Table of effective hole mass and minimum direct gap for crystals that contain sulfur

In this experiment 6 crystals that contain sulfur were calculated with vdW-DF-C09 in SIESTA, and their effective hole mass and minimum direct gap are set out below. The crystal structures had been relaxed beforehand with r2SCAN+D3(BJ). The column of mean atomic mass derives from the formula alone, not from the calculations.

\begin{tabular}{lrrrr}
\hline
crystal & structure & mean atomic mass (u) & hole mass (mₑ) & minimum direct gap (eV) \\
\hline
WMo3S8 & Pmm2 & 60.7 & 0.722 & 1.5 \\
TiPtS4 & P2/m & 61.9 & 0.544 & 0.6 \\
ZrHf2TiS8 & P2/m & 62.7 & 0.673 & 0.6 \\
TaReMo2S8 & Pmm2 & 68.0 & 0.745 & 1.4 \\
Mg2In2Te2S3 & P-3m1 & 70.0 & 0.261 & 1.5 \\
W2TeS3 & Pmc2\_1 & 98.6 & 0.861 & 1.3 \\
\hline
\end{tabular}

The minimum direct gap and the mean atomic mass show no evident connection here.